Calculated with r2SCAN in GPAW 26.7.0, the volume per atom and density of states near the Fermi level of 8 crystals that contain tantalum are collected in the table below.

```
crystal,structure,volume per atom (Å³),DOS within 0.2 eV of the Fermi level (states/eV per atom)
Ta2MoSi6,C222,14.1,0.3
TiTaNb2N4,P3m1,10.6,0.3
Ta3WC4,Pmmm,10.9,0.3
TiTaC,P-3m1,13.5,0.8
Ta5W3,Cmm2,17.2,0.8
TaIr2,P6_422,15.6,0.9
Ta3Ge,Pm-3n,17.1,1.0
Ta3Al,P6_3/mmc,17.6,1.2
```

Crystals with a higher density of states near the Fermi level mostly have a larger volume per atom as well. The tendency does not hold for TaIr2 and Ta5W3. Of the two, TaIr2 has the higher density of states near the Fermi level (0.9 states/eV per atom against 0.8 states/eV per atom), while its volume per atom is smaller: 15.6 Å³ against 17.2 Å³.